Listed are 7 point defects in crystals that contain selenium with their substitution energy, distance to the site's neighbours and change in volume per atom, all calculated with PBE+D3 as implemented in CP2K 2026.2.

\begin{tabular}{lrrrrr}
\hline
crystal & crystal structure & defect & substitution energy (eV) & mean distance to neighbours (Å) & change in volume (\%) \\
\hline
Al2Se2BrCl & Pmm2 & Te-doped, −1.2\% biaxial strain in the (001) plane, cell of 24 atoms & 2.235 & 2.6228 & 2.43 \\
Cd2SeS & R-3m & As-doped, cell of 28 atoms & 1.832 & 2.7822 & 0.65 \\
BiSbTe2Se & R3m & As-doped, cell of 35 atoms & 1.193 & 3.0045 & -1.19 \\
Ge2Se3S & P3m1 & Sb-doped, cell of 24 atoms & 0.135 & 2.5346 & 3.50 \\
Sn2TeSeS2 & P3m1 & Sb-doped, −0.75\% biaxial strain in the (0001) plane, cell of 24 atoms & -0.115 & 2.8767 & 2.92 \\
Bi4Se3 & R-3m & Sn-doped, cell of 28 atoms & -0.210 & 3.0235 & -0.46 \\
Sn4Te3Se2S3 & Pm & Br-doped, cell of 24 atoms & -0.767 & 2.9916 & 1.62 \\
\hline
\end{tabular}

Where the change in volume per atom is larger, the distance to the site's neighbours is mostly smaller. Sb-doped Sn2TeSeS2 and Te-doped Al2Se2BrCl go against this tendency: Sb-doped Sn2TeSeS2 has the larger change in volume per atom (2.92 % against 2.43 %), yet its distance to the site's neighbours is larger (2.8767 Å against 2.6228 Å). Each defect is neutral, and atoms that are added or removed are exchanged with the pure elements.